The densities in this table were calculated for 8 crystals that contain silicon with PET-OMat-S. The calculations were run in UPET 0.3.1. The column for mean atomic mass needs no calculation, since it follows from the chemical formula.

| crystal | density (g/cm³) | mean atomic mass (u) |
|---|---|---|
| ZrHf2SiO8 (Cm) | 6.44 | 50 |
| Si12GeSn (R3m) | 2.91 | 38 |
| Co7IrSi4 (Pmm2) | 8.81 | 60 |
| Zr2TiWSi4 (Pmm2) | 6.57 | 66 |
| SiGeSn4N8 (Pm) | 5.37 | 49 |
| ZrSi2GeO8 (C2/m) | 4.98 | 29 |
| TiCoSi (P-62m) | 5.76 | 45 |
| Gd2WSiO8 (I-4) | 7.33 | 55 |

Where the density is higher, the mean atomic mass is mostly higher as well. Co7IrSi4 goes against this trend. Its density is higher than that of Zr2TiWSi4, 8.81 g/cm³ against 6.57 g/cm³. Yet its mean atomic mass is lower, 60 u against 66 u. Density is the mean atomic mass divided by the volume per atom. For Zr2TiWSi4 the volume per atom is 16.65 Å³, and for Co7IrSi4 it is 11.26 Å³. The extra room taken by each atom of Zr2TiWSi4 makes it the less dense crystal even though its atoms are heavier. Co7IrSi4 shows the highest density in the table (8.81 g/cm³), while the lowest belongs to Si12GeSn (2.91 g/cm³). Among the 3 crystals that contain germanium, the density averages 4.42 g/cm³, while the others average 6.98 g/cm³.